# Calculated Young's modulus and lattice parameter a of crystals of space group R3 that contain sulfur

For 8 crystals of space group R3 that contain sulfur, the table shows Young's modulus and lattice parameter a. These are results of PBEsol calculations run in the unnamed code.

| crystal | Young's modulus (GPa) | a (Å) |
|---|---|---|
| Hg6Se5S | 38.7 | 7.4569 |
| Cd6Se5S | 41.9 | 7.3982 |
| Mg6Se5S | 40.7 | 7.2529 |
| AlIn3S6 | 81.6 | 6.4359 |
| AlGaIn2S6 | 85.5 | 6.3241 |
| AlGa2InS6 | 92.3 | 6.2099 |
| Al2GaInS6 | 110.2 | 6.1845 |
| Al3InS6 | 118.4 | 6.1603 |

At the top of the range in Young's modulus stands Al3InS6, with 118.4 GPa. At the bottom stands Hg6Se5S, with 38.7 GPa. As a rule, though with exceptions, a crystal with a larger lattice parameter a here has a lower Young's modulus. One exception: Cd6Se5S has a larger lattice parameter a than Mg6Se5S, 7.3982 Å against 7.2529 Å, but a higher Young's modulus, 41.9 GPa against 40.7 GPa. Taking the 5 crystals that contain indium, the Young's modulus averages 97.6 GPa, against 40.4 GPa for the remainder.